Crystals of space group P31m that contain phosphorus: density, lattice parameter a, band gap and formation energy

VASP was used with PBEsol to calculate density, lattice parameter a, band gap and formation energy. The calculations cover 13 crystals of space group P31m that contain phosphorus. The table below gives the results.

| crystal | density (g/cm³) | a (Å) | band gap (eV) | formation energy (eV/atom) |
|---|---|---|---|---|
| Sr3Zn6Sb3As2P | 5.58 | 7.469 | 0.000 | −0.536 |
| Sr3Zn6Sb3AsP2 | 5.46 | 7.427 | 0.000 | −0.535 |
| Al3Tl3Sb2AsP3 | 5.67 | 7.343 | 0.000 | −0.035 |
| Al3In3SbAs3P2 | 4.54 | 7.182 | 0.720 | −0.269 |
| Al2In3BSb3P3 | 4.78 | 7.163 | 0.335 | −0.082 |
| Al6Sb3AsP2 | 3.67 | 7.139 | 0.251 | −0.247 |
| In6P5N | 5.07 | 6.997 | 0.000 | −0.134 |
| Zn6P3I2Br | 4.60 | 6.936 | 0.424 | −0.349 |
| Al3Ga3SbAs3P2 | 4.25 | 6.922 | 1.096 | −0.349 |
| Sc2AlGa3P6 | 3.21 | 6.852 | 1.410 | −0.526 |
| Al5GaP6 | 2.65 | 6.681 | 1.606 | −0.541 |
| Al2Ga3InP3N3 | 4.49 | 6.111 | 0.000 | −0.458 |
| GaB5P6 | 3.36 | 5.694 | 0.840 | −0.325 |

Sorting by density gives a rough picture of the band gap. Crystals with a higher density mostly have a smaller band gap. Compare Al3In3SbAs3P2 with Al6Sb3AsP2. The density is 4.54 g/cm³ for Al3In3SbAs3P2 and 3.67 g/cm³ for Al6Sb3AsP2, so it is higher for Al3In3SbAs3P2. The band gap is 0.720 eV for Al3In3SbAs3P2 and 0.251 eV for Al6Sb3AsP2, which is larger for Al3In3SbAs3P2. Compare Al3In3SbAs3P2 with Al2Ga3InP3N3. Their density values, 4.54 g/cm³ and 4.49 g/cm³, are nearly the same. Their band gap values, 0.720 eV and 0.000 eV, are clearly different. The 5 crystals that contain gallium have a mean band gap of 0.990 eV. The other crystals have a mean band gap of 0.216 eV. Measured band gaps are usually larger than those calculated with PBEsol.